### Table of degree of spin polarisation near the Fermi level and density of states near the Fermi level for crystals that contain vanadium

Below are calculated degree of spin polarisation near the Fermi level and density of states near the Fermi level for 6 crystals that contain vanadium. Method: rev-vdW-DF2, program: VASP. Before these calculations, the structures had been relaxed with r2SCAN. Mean atomic mass comes from the formula alone, not from the calculations.

| crystal | structure | mean atomic mass (u) | degree of spin polarisation (%) | DOS within 0.2 eV of the Fermi level (states/eV per atom) |
|---|---|---|---|---|
| Sr2VO4 | I4/mmm | 41.5 | 84 | 0.33 |
| VO2 | rutile | 27.6 | 90 | 0.52 |
| VAg3 | Cu3Au type | 93.6 | 33 | 0.71 |
| VCrO3 | R3c | 30.2 | 91 | 0.73 |
| VMnO3 | R3c | 30.8 | 14 | 0.76 |
| VCu3 | P6_3/mmc | 60.4 | 10 | 0.91 |

There is a rough inverse trend. A higher mean atomic mass usually comes with a lower degree of spin polarisation near the Fermi level. Sr2VO4 and VMnO3 go against this. Sr2VO4 has the higher mean atomic mass of the two (41.5 u against 30.8 u), yet its degree of spin polarisation near the Fermi level is higher: 84 % against 14 %. A similar mean atomic mass doesn't mean a similar degree of spin polarisation near the Fermi level. VCrO3 has 30.2 u and VMnO3 has 30.8 u, but their degree of spin polarisation near the Fermi level comes out at 91 % and 14 %.